**Calculated density of states near the Fermi level and work function for films with (110) faces**

The values in this table were calculated, not taken from elsewhere: density of states near the Fermi level and work function for 13 films with (110) faces, from LDA runs in GPAW. The structures were not relaxed in these runs, as that had already been done with PBEsol.

```
crystal        crystal structure                     film  DOS within 0.2 eV of the Fermi level (states/eV per atom)  work function (eV)
MoB4(110)                   Immm                   10.1 Å                                                      0.244                 5.3
Li2AgPb(110)                   –   9 Å, Pb at the surface                                                      0.389                 4.2
Ga5Pt6Ge(110)                  –  10 Å, Ge at the surface                                                      0.392                 5.0
W3SeO5(110)                    –  10 Å, Se at the surface                                                      0.408                 4.7
Li2TlCd(110)               F-43m                    9.5 Å                                                      0.411                 4.1
WMoSi4(110)                 Cmme                    5.9 Å                                                      0.434                 5.1
InTe(110)                      –  13 Å, In at the surface                                                      0.495                 4.6
YAl(110)               CsCl type                   15.1 Å                                                      0.506                 3.6
TaWMo(110)                     –   9 Å, Ta at the surface                                                      0.763                 5.0
Ti2C(110)                  Fd-3m                    6.4 Å                                                      0.789                 4.1
VPtSi(110)          half-Heusler                   10.2 Å                                                      0.839                 4.9
Sc2ZnPb(110)              P4/mmm                    4.9 Å                                                      0.906                 4.2
ReWMo(110)                     –   9 Å, Re at the surface                                                      0.970                 5.2
```

Plotting the density of states near the Fermi level against the work function for these crystals gave no clear pattern. Of all the crystals in the table, ReWMo(110) came out with the highest density of states near the Fermi level, 0.970 states/eV per atom, while MoB4(110) came out with the lowest density of states near the Fermi level, 0.244 states/eV per atom.